The table lists the Young's modulus and longitudinal speed of sound of 10 crystals of four elements. All values were calculated with PET-MAD-S 1.6 in UPET 0.3.1.

| crystal | Young's modulus (GPa) | longitudinal speed of sound (km/s) |
|---|---|---|
| Al3In2As3P2 (R3m) | 90.5 | 5.25 |
| Ta2Nb3VN6 (P3m1) | 523.3 | 7.54 |
| Sr6BiSbN2 (Fm-3m) | 89.1 | 4.33 |
| Ba2HI2F (P2_1/m) | 39.4 | 3.04 |
| YAl3In4N8 (Cm) | 172.6 | 6.57 |
| Al2InSbP2 (P3m1) | 78.2 | 5.16 |
| Ba2MgWS6 (Fm-3m) | 86.4 | 4.80 |
| CdHg4Te4S (Cm) | 34.4 | 2.82 |
| ZrMoCN (P3m1) | 406.8 | 7.86 |
| Cs2GePbI6 (P4/m) | 21.7 | 2.44 |

At one end of the longitudinal speed of sound column stands ZrMoCN with 7.86 km/s. At the other end stands Cs2GePbI6 with 2.44 km/s. There is a broad trend in the table. A higher longitudinal speed of sound tends to go with a higher Young's modulus, though not in every case. Compare Al2InSbP2 with Sr6BiSbN2. With 5.16 km/s against 4.33 km/s, Al2InSbP2 has the higher longitudinal speed of sound. Its Young's modulus, however, is lower, at 78.2 GPa against 89.1 GPa. Crystals that contain nitrogen, 4 in all, average 6.58 km/s in longitudinal speed of sound, against 3.92 km/s for the rest.